Calculated effective electron mass and mean nearest-neighbour distance for crystals of space group Cm

The following table gives effective electron mass and mean nearest-neighbour distance for 8 crystals of space group Cm, as calculated by VASP at the PBEsol level.

```
crystal	electron mass (mₑ)	mean nearest-neighbour distance (Å)
Mg5HgTe6	0.153	2.7896
Ga4In2As3P3	0.050	2.4241
MgZn2CdSeS3	0.159	2.3805
CaZn3O4	0.216	1.9950
Mg5CdO6	0.318	1.9881
ZrTi2GeO8	1.095	1.9152
Al5InN6	0.284	1.9059
ScIn3B2N6	0.193	1.7712
```

Among the crystals listed, mean nearest-neighbour distance is largest for Mg5HgTe6 and smallest for ScIn3B2N6, with 2.7896 Å and 1.7712 Å respectively. Effective electron mass and mean nearest-neighbour distance tend to move in opposite directions across the table. Mg5CdO6 departs from the tendency relative to ScIn3B2N6: effective electron mass 0.318 mₑ against 0.193 mₑ, mean nearest-neighbour distance 1.9881 Å against 1.7712 Å. Its mean nearest-neighbour distance is thus larger although its effective electron mass is larger.

The data say nothing about whether the crystals can be prepared. Some of them are purely hypothetical.